**Crystals of space group C2/m: mean nearest-neighbour distance and minimum direct gap**

Listed are 15 crystals of space group C2/m with their mean nearest-neighbour distance and minimum direct gap, as calculated with PBE in CP2K.

```
crystal,mean nearest-neighbour distance (Å),minimum direct gap (eV)
SiO2,1.70,5.47
Y2Ge2O7,1.86,3.85
ZrHf3O8,2.08,3.65
HfGa4O8,1.92,2.56
V2Zn2O7,1.77,2.50
Si2GeSnO8,1.84,1.91
YAl3N4,2.06,1.88
ZrTi3O8,1.97,1.85
SiGe3O8,1.85,1.55
NbCuO3,1.90,1.09
Lu2Pb2O7,2.10,1.00
Si5Ge,2.37,0.77
AlIn3N4,2.21,0.60
Si,2.35,0.56
Sc5GaN6,2.23,0.49
```

Where the minimum direct gap is larger, the mean nearest-neighbour distance is mostly smaller. An exception: the minimum direct gap of ZrHf3O8 is larger than that of SiGe3O8 (3.65 eV against 1.55 eV), whereas its mean nearest-neighbour distance is larger (2.08 Å against 1.85 Å). Y2Ge2O7 is a further exception: its minimum direct gap is larger than that of V2Zn2O7 (3.85 eV against 2.50 eV), yet its mean nearest-neighbour distance is larger (1.86 Å against 1.77 Å). The mean nearest-neighbour distance ranges from 1.70 Å for SiO2 to 2.37 Å for Si5Ge.